We run PBE0 calculations in PySCF 2.15.1 on 9 crystals that contain bromine and collect their minimum direct gaps in the table below. We take the crystal structures as relaxed beforehand with PBE, and compute everything here on top of them. We work out the mean atomic mass from the formula, so it isn't a result of the calculations.

| crystal | mean atomic mass (u) | minimum direct gap (eV) |
|---|---|---|
| RbBr (CsCl type) | 82.69 | 5.888 |
| LiBr (NiAs type) | 43.42 | 6.747 |
| KBr (rock salt) | 59.50 | 6.276 |
| CsBr (rock salt) | 106.41 | 6.220 |
| CsBr (CsCl type) | 106.41 | 6.203 |
| LaBr3 (P6_3/m) | 94.66 | 5.340 |
| RbBr (rock salt) | 82.69 | 6.100 |
| SnIBr (P4/nmm) | 108.50 | 3.032 |
| K3BrCl2 (Immm) | 44.68 | 6.580 |

If we compare any two crystals, the one with the larger minimum direct gap most often has the lower mean atomic mass. One exception shows up with CsBr (rock salt) and RbBr (CsCl type): CsBr (rock salt) has the larger minimum direct gap (6.220 eV against 5.888 eV), and still its mean atomic mass is higher, 106.41 u against 82.69 u. KBr 6.276 eV, RbBr (rock salt) 6.100 eV, CsBr (rock salt) 6.220 eV: we swap one element down its group, but the minimum direct gap doesn't move in one direction all the way. If we scan the minimum direct gap column, LiBr comes out on top and SnIBr ends up at the bottom. With 6.276 eV for KBr and 6.203 eV for CsBr (CsCl type), the minimum direct gap barely differs, yet we get 59.50 u and 106.41 u for the mean atomic mass.